## Results for tin-doped crystals: maximum gap near the Fermi level and substitution energy

The table lists the maximum gap near the Fermi level and substitution energy of 12 tin-doped crystals. All values come from calculations with PBE in VASP 6.6.1.

| crystal | crystal structure | defect | max. gap near the Fermi level (eV) | substitution energy (eV) |
|---|---|---|---|---|
| Si2Ge | Cm | Sn-doped, cell of 24 atoms | 0.3 | 0.53 |
| GaAlAs2 | P-4m2 | Sn-doped, +2% biaxial strain in the (001) plane, cell of 32 atoms | 0.5 | 1.57 |
| ScAlIn2N4 | P2/m | Sn-doped, −1% biaxial strain in the (001) plane, cell of 32 atoms | 0.9 | 0.92 |
| Al5SbAs4 | I-4 | Sn-doped, cell of 40 atoms | 1.2 | 1.54 |
| K2NbSbO6 | Fm-3m | Sn-doped, cell of 40 atoms | 1.3 | 6.25 |
| Nb3Ga3N8 | Pm | Sn-doped, cell of 28 atoms | 1.5 | 1.64 |
| GaAlN2 | R3m | Sn-doped, cell of 28 atoms | 2.0 | 3.22 |
| TaAlO4 | I4_1md | Sn-doped, cell of 36 atoms | 2.4 | 5.13 |
| ScAl3N4 | Pmm2 | Sn-doped, cell of 32 atoms | 2.5 | 4.51 |
| Si3Ge3N8 | P31c | Sn-doped, cell of 28 atoms | 2.8 | 3.95 |
| ScAl2InO6 | R3 | Sn-doped, cell of 40 atoms | 2.9 | 5.77 |
| Zr3HfO8 | Amm2 | Sn-doped, cell of 24 atoms | 3.9 | 5.80 |

As a rule, the substitution energy is higher where the maximum gap near the Fermi level is larger, with some exceptions. Against the trend, the substitution energy of Sn-doped Si3Ge3N8 is lower than that of Sn-doped K2NbSbO6, 3.95 eV against 6.25 eV, although its maximum gap near the Fermi level is larger, 2.8 eV against 1.3 eV. These energies describe neutral defects. The pure elements serve as the source and sink for exchanged atoms.